For 14 tellurium vacancies, we compute the defect formation energy, maximum shift of a host atom and outward shift of the neighbours with PBEsol, using the unnamed code, and collect the results in the table below.

| crystal | crystal structure | defect | defect formation energy (eV) | max. shift of a host atom (Å) | mean outward shift of neighbours (Å) |
|---|---|---|---|---|---|
| Sc6GaTe2 | P-62m | Te vacancy, cell of 26 atoms | 4.3 | 0.20 | -0.02 |
| PdTe | P4_2/m | Te vacancy, cell of 31 atoms | 2.4 | 0.66 | -0.10 |
| Cd2TeSe | Cm | Te vacancy (site 1 of 3), cell of 23 atoms | 2.4 | 0.90 | -0.13 |
| Mo5Te2Se8 | – | Te vacancy (site 2 of 2), sheet, cell of 29 atoms | 2.2 | 0.17 | -0.02 |
| Cd3Te2Se | C2 | Te vacancy, cell of 23 atoms | 2.2 | 1.20 | -0.16 |
| HfTiTe4 | – | Te vacancy (next to 2 Hf and 1 Ti), sheet, cell of 35 atoms | 2.1 | 0.41 | 0.38 |
| NbWTe4 | – | Te vacancy (next to 1 Nb and 2 W), sheet, cell of 35 atoms | 2.1 | 0.46 | -0.28 |
| Sc2GeTe3Se | Imm2 | Te vacancy (site 1 of 3), cell of 34 atoms | 2.0 | 2.02 | -0.60 |
| MoTeSe | – | Te vacancy (site 2 of 2), sheet, cell of 35 atoms | 1.9 | 0.15 | 0.10 |
| GeSnBi4Te4Se4 | – | Te vacancy (site 4 of 4), sheet, cell of 27 atoms | 1.8 | 0.40 | -0.18 |
| InTlTe5 | I-4 | Te vacancy (4-fold site), cell of 27 atoms | 1.6 | 0.23 | -0.23 |
| In7Te10 | R32 | Te vacancy (site 5 of 5), cell of 33 atoms | 1.3 | 0.56 | -0.51 |
| Te11Se | C2 | Te vacancy (site 4 of 6), cell of 35 atoms | 1.0 | 0.20 | -0.06 |
| LiInTe2 | P4/mmm | Te vacancy (next to 4 In and 2 Li), cell of 31 atoms | 0.8 | 0.14 | 0.11 |

As a rule, the table shows a smaller outward shift of the neighbours for crystals whose maximum shift of a host atom is larger. Compared with the Te vacancy in InTlTe5, the Te vacancy in PdTe goes against the trend. It has a larger maximum shift of a host atom, 0.66 Å instead of 0.23 Å, and still its outward shift of the neighbours of -0.10 Å is larger than the -0.23 Å of the Te vacancy in InTlTe5. The Te vacancy in HfTiTe4 and the Te vacancy in Sc6GaTe2 also break the trend. The maximum shift of a host atom of the Te vacancy in HfTiTe4 is larger (0.41 Å versus 0.20 Å), yet the Te vacancy in HfTiTe4 has a larger outward shift of the neighbours, 0.38 Å against -0.02 Å. Of all the crystals here, the Te vacancy in Sc2GeTe3Se shows the largest maximum shift of a host atom, at 2.02 Å, while the Te vacancy in LiInTe2 shows the smallest maximum shift of a host atom, at 0.14 Å. The defect energies assume neutral defects and atoms exchanged with the pure elements.